Band gap, minimum optical phonon frequency, maximum zone-centre phonon frequency without LO shift and formation energy of crystals that contain barium

Using PBE as implemented in VASP, the band gap, minimum optical phonon frequency, maximum zone-centre phonon frequency without LO shift and formation energy of 10 crystals that contain barium were calculated. The results are shown below.

| crystal | structure | band gap (eV) | min. optical phonon at Γ (cm⁻¹) | max. phonon at Γ, no LO shift (cm⁻¹) | formation energy (eV/atom) |
|---|---|---|---|---|---|
| Ba3CaCl8 | Pm-3m | 4.75 | -41 | 195.9 | -2.540 |
| BaSrHf2O6 | I-42m | 3.85 | 17 | 777.0 | -3.382 |
| BaCaHf2O6 | P4/mmm | 3.60 | -126 | 788.5 | -3.317 |
| BaMgTi2O6 | Pmm2 | 2.56 | 116 | 790.1 | -2.941 |
| BaO | P6_3/mmc | 2.27 | 76 | 240.8 | -2.548 |
| BaHfFe2O6 | R3 | 0.89 | 111 | 619.4 | -2.196 |
| BaSrMg4Sb4 | P-3m1 | 0.87 | 42 | 250.3 | -0.764 |
| BaCuF3 | cubic perovskite | 0.00 | -106 | 344.1 | -2.519 |
| BaZrFe4P4 | C2/m | 0.00 | 55 | 426.6 | -0.694 |
| BaPtSb | P-6m2 | 0.00 | 53 | 165.4 | -0.933 |

As a rule, though with some exceptions, the crystals with the higher formation energies have the smaller band gaps. Ba3CaCl8 goes against this trend. Its formation energy is higher than that of BaCaHf2O6, -2.540 eV/atom against -3.317 eV/atom. Yet its band gap is larger, 4.75 eV against 3.60 eV. Ba3CaCl8 and BaO differ little in formation energy (-2.540 eV/atom and -2.548 eV/atom) but clearly in band gap (4.75 eV and 2.27 eV). The 5 crystals that contain oxygen have a mean formation energy of -2.877 eV/atom, and the others one of -1.490 eV/atom. BaZrFe4P4 shows the highest formation energy in the table (-0.694 eV/atom), while the lowest belongs to BaSrHf2O6 (-3.382 eV/atom). In the table of phonon frequencies, a negative value stands for an imaginary frequency. It indicates that the structure is not stable in this form.